Calculated maximum atomic spin moment, volume per atom and formation energy of crystals of space group Fmmm

The following table holds calculated maximum atomic spin moment, volume per atom and formation energy for 14 crystals of space group Fmmm. VASP 6.6.1 was used with PBE+U for all of them.

\begin{tabular}{lrrr}
\hline
crystal & max. spin moment of an atom (μB) & volume per atom (Å³) & formation energy (eV/atom) \\
\hline
Ba4Sc2Co2O9 & 2.49 & 16.4 & -2.915 \\
Ba2MnFeO5 & 4.12 & 15.7 & -2.403 \\
Ba4Y2Co6O13 & 2.59 & 14.6 & -2.343 \\
Ba4Co2Sb2O9 & 2.26 & 17.5 & -2.155 \\
KV3AgO7 & 1.10 & 12.5 & -2.150 \\
Ba2NaFe3O6 & 3.68 & 15.6 & -2.025 \\
V4Fe2O13 & 4.09 & 12.5 & -2.021 \\
Sr2LiCo3O6 & 1.56 & 12.6 & -1.977 \\
KBa2Fe3O6 & 3.68 & 16.6 & -1.964 \\
Sr4Gd2Pt6O13 & 6.84 & 16.1 & -1.913 \\
Ba2Fe3AgO6 & 3.70 & 15.7 & -1.820 \\
Gd2Ni17Si9 & 6.89 & 12.4 & -0.589 \\
Sr3Eu2Rh14B10 & 6.71 & 13.9 & -0.561 \\
Gd3Ru8B2C4 & 6.93 & 13.3 & -0.195 \\
\hline
\end{tabular}

No crystal in the table has a formation energy above that of Gd3Ru8B2C4, which is −0.195 eV/atom. No crystal has one below that of Ba4Sc2Co2O9, which is −2.915 eV/atom. The maximum atomic spin moment and the formation energy tend to rise together. There may be exceptions. Compare Ba2MnFeO5 with Sr2LiCo3O6. Ba2MnFeO5 has a maximum atomic spin moment of 4.12 μB, Sr2LiCo3O6 one of 1.56 μB. Still, Ba2MnFeO5 has a lower formation energy, with −2.403 eV/atom against −1.977 eV/atom. Take the 11 crystals that contain oxygen. Their formation energies average −2.153 eV/atom. The remaining crystals average −0.448 eV/atom.